Calculated shear modulus, longitudinal speed of sound, transverse speed of sound and bulk modulus of crystals of space group Pmm2

Using UPET with PET-MAD-S 1.6, the shear modulus, longitudinal speed of sound, transverse speed of sound and bulk modulus were calculated for 7 crystals of space group Pmm2, and the table below gives the values.

| crystal | shear modulus (GPa) | longitudinal speed of sound (km/s) | transverse speed of sound (km/s) | bulk modulus (GPa) |
|---|---|---|---|---|
| MgHgTeSe | 10.95 | 3.14 | 1.4 | 41.85 |
| CdHgSeS | 13.83 | 3.30 | 1.5 | 51.33 |
| MgCdSeS | 17.83 | 4.39 | 2.1 | 53.42 |
| AlGaSbN | 36.98 | 5.00 | 2.6 | 82.75 |
| YScIn2N4 | 102.11 | 6.83 | 3.9 | 182.15 |
| Nb4CN3 | 185.55 | 7.95 | 4.8 | 267.60 |
| PtIrW2 | 146.88 | 4.76 | 2.7 | 274.61 |

- The shear modulus spans from 10.95 GPa for MgHgTeSe up to 185.55 GPa for Nb4CN3.
- A tendency can be seen for the shear modulus to be higher in crystals whose bulk modulus is higher.
- For PtIrW2 and Nb4CN3 the tendency does not hold. With 274.61 GPa, the bulk modulus of PtIrW2 is higher than the 267.60 GPa of Nb4CN3, yet its shear modulus, 146.88 GPa, is lower than 185.55 GPa.
- A mean shear modulus of 14.20 GPa is found for the 3 crystals that contain selenium, compared with 117.88 GPa for the others.